Included here are 7 crystals that contain carbon, each with its volume per atom and minimum optical phonon frequency. The calculations were carried out in tblite 0.8.0 at the GFN1-xTB level.

```
crystal          volume per atom (Å³)  min. optical phonon at Γ (cm⁻¹)
Ge4C (Imma)                      19.5                          −852.60
Si4Ge3C3 (Imm2)                  16.1                          −811.33
Si2Ge3C5 (Cm)                    12.1                           140.27
Si5PbC6 (Cm)                     12.1                           102.07
Si4GeC5 (Cm)                     11.5                           184.36
HfTi3C3N (R3m)                   10.1                            97.70
Ti3CN2 (Immm)                     9.4                           177.24
```

Crystals with a larger volume per atom generally have a lower minimum optical phonon frequency, although the pattern is not without exceptions. One counter-example is Si2Ge3C5, whose volume per atom of 12.1 Å³ is larger than the 10.1 Å³ of HfTi3C3N. Even so, its minimum optical phonon frequency is higher, at 140.27 cm⁻¹ compared with 97.70 cm⁻¹. The values of minimum optical phonon frequency span from −852.60 cm⁻¹ (Ge4C) up to 184.36 cm⁻¹ (Si4GeC5). Negative values in the table of phonon frequencies denote imaginary frequencies, which indicate that the structure is not stable in this form.